## Crystals that contain oxygen: calculated minimum direct gaps

For 13 crystals that contain oxygen, the minimum direct gaps were determined by calculation. The method was LDA and the code was FLEUR MaX-R8.1. The calculations employ structures relaxed in advance with PBE. Unlike the other columns, the mean atomic mass is determined by the formula and not by calculation.

```
crystal	structure	minimum direct gap (eV)	mean atomic mass (u)
MgO	P6_3/mmc	3.174	20
TiO2	P4_2/nmc	2.453	27
MgZnO2	P-6m2	1.852	30
Li2TaNbO6	R-3	2.875	38
BaSrTi2O6	Fm-3m	1.704	42
ScAlAg2O4	P-3m1	2.147	44
LaLuAl2O6	P4/mmm	3.564	46
Ba2ZrTiO6	Fm-3m	2.250	51
BaCaSn2O6	P4/mmm	1.458	51
PbSbAsO6	P312	2.321	56
HfSnO4	P-4m2	1.749	60
AlGaBi2O6	R-3	2.597	61
CsZr2BiO6	P4/mmm	2.453	62
```

The mean atomic mass and the minimum direct gap do not appear to be related in any systematic way here. LaLuAl2O6 shows the largest minimum direct gap of the set (3.564 eV). At the other end lies BaCaSn2O6, with 1.458 eV. Averaged over the 3 crystals that contain barium, the minimum direct gap is 1.804 eV. For the other crystals the mean is 2.518 eV. Comparing HfSnO4 with AlGaBi2O6, the mean atomic mass is almost unchanged (60 u and 61 u), yet the minimum direct gap separates them clearly, with 1.749 eV and 2.597 eV.